Results for films with (001) faces: minimum direct gap, ionisation energy and electron affinity

Using VASP 6.6.1, r2SCAN+D3(BJ) calculations were carried out for 7 films with (001) faces. The table holds their calculated minimum direct gap, ionisation energy and electron affinity. The geometries came from an earlier relaxation with r2SCAN.

| crystal | crystal structure | film | minimum direct gap (eV) | ionisation energy (eV) | electron affinity (eV) |
|---|---|---|---|---|---|
| Sb2O3(001) | Pccn | 10.8 Å | 2.26 | 5.371 | 3.294 |
| PbF2(001) | P4_12_12 | 12.1 Å | 4.83 | 6.760 | 2.058 |
| MgF2(001) | rutile | 7.5 Å | 6.92 | 8.164 | 1.267 |
| GeO2(001) | P4_12_12 | 9.0 Å | 2.78 | 8.345 | 5.575 |
| CdO(001) | rock salt | 11.8 Å | 1.51 | 4.984 | 4.788 |
| CaSO4(001) | Cmcm | 3.5 Å | 6.18 | 7.163 | 1.525 |
| SiGeO4(001) | P-42_1m | 5.6 Å | 3.94 | 8.385 | 4.698 |

GeO2(001) had the largest electron affinity, at 5.575 eV, and MgF2(001) the smallest, at 1.267 eV. Where the electron affinity was larger, the minimum direct gap was usually smaller. An exception appeared between GeO2(001) and Sb2O3(001). The electron affinity was 5.575 eV for GeO2(001) and 3.294 eV for Sb2O3(001), but the minimum direct gap was 2.78 eV and 2.26 eV, so the minimum direct gap of GeO2(001) was larger. CdO(001) and SiGeO4(001) had nearly the same electron affinity (4.788 eV and 4.698 eV) but clearly different minimum direct gaps (1.51 eV and 3.94 eV).